The table below lists the change in volume per atom and density of states near the Fermi level of 8 point defects in crystals that contain copper, calculated with PBE in Quantum ESPRESSO.

```
crystal     crystal structure                      defect  change in volume (%)  DOS within 0.4 eV of the Fermi level (states/eV per atom)
KCu4As2                  R-3m  Sn-doped, cell of 28 atoms                 2.274                                                       0.27
AlCu3                    Pmmn                    12.5% Zn                −0.144                                                       0.32
Al2CuAg                 P-6m2                      25% In                 4.350                                                       0.36
Zn3Cu3P4                P-43m                     12.5% S                 0.911                                                       0.37
SrCu2O3                  Pmmn                     16.7% N                 4.481                                                       0.37
CuAu5Sn6                P-3m1                      20% Pd                −2.550                                                       0.39
Hf2CuSb3                P-4m2  Co-doped, cell of 24 atoms                −0.626                                                       0.58
Ni4CuAgSn2               R-3m                      25% Mn                 3.914                                                       0.63
```

The density of states near the Fermi level and the change in volume per atom appeared unrelated for this set. The upper end of the density of states near the Fermi level range was 0.63 states/eV per atom, for Ni4CuAgSn2 with 25% Mn. The lower end was 0.27 states/eV per atom, for Sn-doped KCu4As2.